The table lists maximum gap near the Fermi level, distance to the site's neighbours and change in volume per atom for 7 point defects in crystals that contain germanium. All values were calculated with PBE in Quantum ESPRESSO.

| crystal | crystal structure | defect | max. gap near the Fermi level (eV) | mean distance to neighbours (Å) | change in volume (%) |
|---|---|---|---|---|---|
| ZrHfGe2O8 | I-4 | Al-doped, cell of 24 atoms | 3.904 | 1.82 | −0.17 |
| SiGeN2O | Cm | C-doped, cell of 30 atoms | 1.980 | 1.87 | 0.96 |
| HfTiGe2O8 | I-4m2 | Sb-doped, cell of 24 atoms | 0.985 | 2.00 | 5.62 |
| GeSn3O8 | Immm | Ta-doped, cell of 24 atoms | 0.774 | 2.01 | 1.06 |
| Mg4SiGeO8 | P3m1 | 12.5% Ag | 2.203 | 2.34 | 3.62 |
| Si2Ge | P3m1 | Al-doped, cell of 24 atoms | 0.396 | 2.44 | 0.57 |
| GeSn2Te2Se | Cm | 12.5% I | 0.243 | 3.21 | 1.14 |

The largest maximum gap near the Fermi level belongs to Al-doped ZrHfGe2O8. The smallest belongs to GeSn2Te2Se with 12.5% I. Crystals with a larger maximum gap near the Fermi level mostly have a smaller distance to the site's neighbours. Mg4SiGeO8 with 12.5% Ag and Sb-doped HfTiGe2O8 go against the tendency. The maximum gap near the Fermi level is larger for Mg4SiGeO8 with 12.5% Ag, at 2.203 eV against 0.985 eV. Its distance to the site's neighbours is still larger, at 2.34 Å against 2.00 Å.